Below are 8 crystals of three elements. The mean nearest-neighbour distance and density shown for them are PBEsol results from SIESTA. The mean atomic mass is not a calculated result. It follows directly from the formula.

\begin{tabular}{lrrr}
\hline
crystal & mean atomic mass (u) & mean nearest-neighbour distance (Å) & density (g/cm³) \\
\hline
LuYIn6 (P4/mmm) & 119.1 & 3.202 & 8.400 \\
La2YSe3 (Immm) & 100.6 & 2.924 & 6.369 \\
BaAuAs (P6\_3/mmc) & 136.4 & 2.908 & 8.430 \\
Sr3BiN (Pm-3m) & 97.2 & 2.801 & 5.828 \\
TaAl2Cu (I4/mmm) & 74.6 & 2.686 & 8.188 \\
InMo6S8 (R-3) & 63.1 & 2.415 & 5.826 \\
Nb5C2N3 (R-3m) & 53.1 & 2.194 & 8.139 \\
Li2NbF6 (P-31m) & 24.5 & 1.997 & 3.737 \\
\hline
\end{tabular}

Now compare the mean atomic mass with the density. Crystals whose mean atomic mass is higher mostly have a higher density too. This is a tendency, not a strict rule. La2YSe3 and TaAl2Cu break the pattern. The mean atomic mass of La2YSe3 is higher: 100.6 u against 74.6 u. But its density is lower: 6.369 g/cm³ against 8.188 g/cm³. Here La2YSe3 loses to TaAl2Cu in density. Its atoms are heavier, so that cannot be it. Its atoms take more room, at 26.2 Å³ each against 15.1 Å³. Since density is mean atomic mass over volume per atom, that settles it.